### Densities of states near the Fermi level of crystals that contain cobalt

Using SIESTA with PBE, we computed the densities of states near the Fermi level of 12 crystals that contain cobalt. The table gives the values. The structures used here had been relaxed beforehand with PBEsol. The mean atomic mass needed no calculation beyond the formula.

| crystal | structure | DOS within 0.2 eV of the Fermi level (states/eV per atom) | mean atomic mass (u) |
|---|---|---|---|
| TiNbCo4 | F-43m | 1.5 | 62.8 |
| ZrCo2 | cubic Laves | 1.2 | 69.7 |
| ScHfCo4 | F-43m | 1.1 | 76.5 |
| MnCoNi5Cu | Pmmm | 1.0 | 58.9 |
| TaCo3Ir3Mo | Amm2 | 0.7 | 128.8 |
| TiAl2Co2 | I4mm | 0.7 | 43.9 |
| CoIrGe | P6_3/mmc | 0.7 | 107.9 |
| SrYCo4C4 | F222 | 0.7 | 46.0 |
| LaCoPtSi2 | I-4m2 | 0.6 | 89.8 |
| CoPt5Si2Ge | Pm | 0.5 | 129.2 |
| Sr2CoMoO6 | Fm-3m | 0.4 | 42.6 |
| CoNiRuSi6 | P3m1 | 0.4 | 43.0 |

Across the table, the density of states near the Fermi level gave no clear indication of the mean atomic mass.